### Results for crystals of space group P-3m1: elastic constant C13, Debye temperature and density

Calculated elastic constant C13, Debye temperature and density (method PBE, code SIESTA) are tabulated for 6 crystals of space group P-3m1.

```
crystal   C13 (GPa)  elastic Debye temperature (K)  density (g/cm³)
KTlBr2        15.28                         121.87              4.5
YIn2N3        76.31                         468.55              7.2
BaCd2P2       30.96                         273.32              5.4
ZnPtGe2       50.71                         214.61              9.0
Mg3As2        21.76                         258.50              3.4
BaCd2Sb2      25.96                         161.50              6.1
```

The density ranges from 3.4 g/cm³ for Mg3As2 to 9.0 g/cm³ for ZnPtGe2. Where the elastic constant C13 is higher, the density is usually higher too. YIn2N3 has a higher elastic constant C13 than ZnPtGe2, 76.31 GPa against 50.71 GPa, but a lower density, 7.2 g/cm³ against 9.0 g/cm³. This runs against the trend.